The table lists the density and volume per atom of 18 crystals of space group P-43m, calculated with PBE in CP2K. The mean atomic mass in the table follows from the formula and is not a calculated result.

```
crystal	mean atomic mass (u)	density (g/cm³)	volume per atom (Å³)
Ge4SnPb3	128.9	6.6	32.586
Zn3CdTe4	102.4	5.4	31.343
Si3Sn5	84.7	4.6	30.257
AlGa3Sb4	90.4	5.0	30.247
Al4Sb3As	68.5	4.0	28.612
Ga4Sb3P	84.4	5.0	27.865
Al4Sb3P	63.0	3.8	27.750
Ga3AlAs4	67.0	4.7	23.908
TiSi3Ge4	52.8	3.8	23.194
Mg3Pd3As4	69.2	5.2	22.142
TaCu3S4	62.5	4.9	21.369
VCu3S4	46.2	3.8	20.112
Mg3Ni3As4	54.9	4.8	19.159
GaSb3N4	61.4	5.8	17.594
Hf3SnC4	87.8	9.0	16.206
Si4GeC3	27.6	3.6	12.874
B4As3N	35.3	5.0	11.718
NaLi7O4	11.3	2.0	9.323
```

Where the volume per atom is larger, the mean atomic mass is mostly higher too. Counter to this tendency, the mean atomic mass of Al4Sb3P (63.0 u) is lower than that of Hf3SnC4 (87.8 u), even though the volume per atom of Al4Sb3P is larger (27.750 Å³ vs 16.206 Å³).